For 9 point defects in crystals that contain tin, the change in volume per atom, maximum gap near the Fermi level and distance to the site's neighbours were calculated with PBEsol using VASP and are given below.

```
crystal	crystal structure	defect	change in volume (%)	max. gap near the Fermi level (eV)	mean distance to neighbours (Å)
SnC3O8	C2	Ge-doped, cell of 24 atoms	10.17	2.8	1.753
ZnSnSe2	Pm	Al-doped, cell of 32 atoms	-0.26	0.4	3.134
Si5SnN8	Pm	12.5% O	1.09	1.0	1.692
Si2Ge3SnN8	Imm2	Al-doped, cell of 28 atoms	1.12	2.2	2.002
GeSnSe4	I-4	20% Al	-4.19	1.1	2.406
TiSn3SeS7	Cm	Bi-doped, cell of 24 atoms	1.80	0.3	2.743
BaSnO3	I4/mcm	Cl-doped, cell of 30 atoms	5.79	0.5	2.442
HfSnO4	Cmmm	12.5% F, +3% biaxial strain in the (001) plane	3.01	1.8	2.230
SnS2	Fd-3m	12.5% Al	-2.77	0.8	2.438
```

A larger distance to the site's neighbours is in general accompanied by a smaller maximum gap near the Fermi level. An exception is formed by Al-doped Si2Ge3SnN8 and Si5SnN8 with 12.5% O: Al-doped Si2Ge3SnN8 has the larger distance to the site's neighbours (2.002 Å against 1.692 Å), yet its maximum gap near the Fermi level is larger (2.2 eV against 1.0 eV). The distance to the site's neighbours ranges from 1.692 Å for Si5SnN8 with 12.5% O to 3.134 Å for Al-doped ZnSnSe2.